Below you find the band gap, elastic constant C13 and bulk modulus of 8 crystals of space group P-4m2. None of these values were measured. They were calculated with LDA in Quantum ESPRESSO 7.5.

| crystal | band gap (eV) | C13 (GPa) | bulk modulus (GPa) |
|---|---|---|---|
| InBN2 | 0.91 | 166.36 | 233 |
| ScInN2 | 1.32 | 132.05 | 151 |
| B2PN | 0.35 | 123.89 | 242 |
| Al2PN | 0.00 | 105.84 | 130 |
| ZrNbO4 | 0.00 | 92.55 | 225 |
| GaBP2 | 0.17 | 77.51 | 124 |
| ZnCd2HgS4 | 0.57 | 64.68 | 72 |
| ZnCd2HgTe4 | 0.25 | 42.44 | 49 |

Let us start with the bulk modulus. B2PN has the highest bulk modulus in the table, at 242 GPa. ZnCd2HgTe4 has the lowest, at 49 GPa. A pattern appears when we sort by elastic constant C13. As the elastic constant C13 becomes higher, the bulk modulus mostly becomes higher. Some crystals may break the pattern.

Here is one exception. The elastic constant C13 of InBN2 is 166.36 GPa, and that of B2PN is 123.89 GPa. So InBN2 has the higher elastic constant C13. But the bulk modulus of InBN2 is lower: 233 GPa, compared with 242 GPa for B2PN. Let us compare averages. The 3 crystals that contain boron have a mean bulk modulus of 200 GPa. The rest have a mean bulk modulus of 125 GPa.